For 15 crystals that contain tantalum, we report the density of states near the Fermi level and Fermi velocity as obtained from calculations with PBE, run in GPAW 26.7.0. The calculations start from crystal structures that had previously been relaxed with r2SCAN. The mean atomic mass in the table is not a result of the calculations but follows directly from the chemical formula.

\begin{tabular}{lrrrr}
\hline
crystal & structure & DOS within 0.2 eV of the Fermi level (states/eV per atom) & mean Fermi velocity (×10⁵ m/s) & mean atomic mass (u) \\
\hline
TaRu & R-3m & 1.1 & 4.8 & 141.01 \\
TaRu & P4/mmm & 1.0 & 4.8 & 141.01 \\
Ta2I & C2/m & 0.9 & 3.5 & 162.93 \\
TaNbGe2 & P-6m2 & 0.9 & 3.7 & 104.78 \\
TaNbSi2 & P-6m2 & 0.8 & 3.9 & 82.51 \\
Ta2Br & C2/m & 0.8 & 3.7 & 147.27 \\
TaNbSiC & R3m & 0.7 & 4.8 & 78.49 \\
Ta2Cl & C2/m & 0.7 & 4.1 & 132.45 \\
Ta2F & Fmmm & 0.6 & 5.0 & 126.97 \\
TaAlRhRu & P4mm & 0.6 & 4.3 & 102.98 \\
HfTaSi2 & R-3m & 0.5 & 4.6 & 103.90 \\
TaNbC2 & P-6m2 & 0.4 & 5.9 & 74.47 \\
TaWSiC & Pmm2 & 0.4 & 4.0 & 101.22 \\
TiTaSi2 & Pmm2 & 0.4 & 6.2 & 71.25 \\
TaAlRu2 & P4/mmm & 0.2 & 4.6 & 102.52 \\
\hline
\end{tabular}

In general, the density of states near the Fermi level follows the mean atomic mass: where the mean atomic mass is higher, the density of states near the Fermi level is usually higher too. An example that runs the other way is Ta2F, whose mean atomic mass of 126.97 u is higher than the 82.51 u of TaNbSi2, while its density of states near the Fermi level, 0.6 states/eV per atom, is lower than the 0.8 states/eV per atom found for TaNbSi2. Although the mean atomic mass of TaAlRhRu is close to that of TaAlRu2, at 102.98 u compared with 102.52 u, the two crystals have clearly different densities of states near the Fermi level, 0.6 states/eV per atom for TaAlRhRu and 0.2 states/eV per atom for TaAlRu2.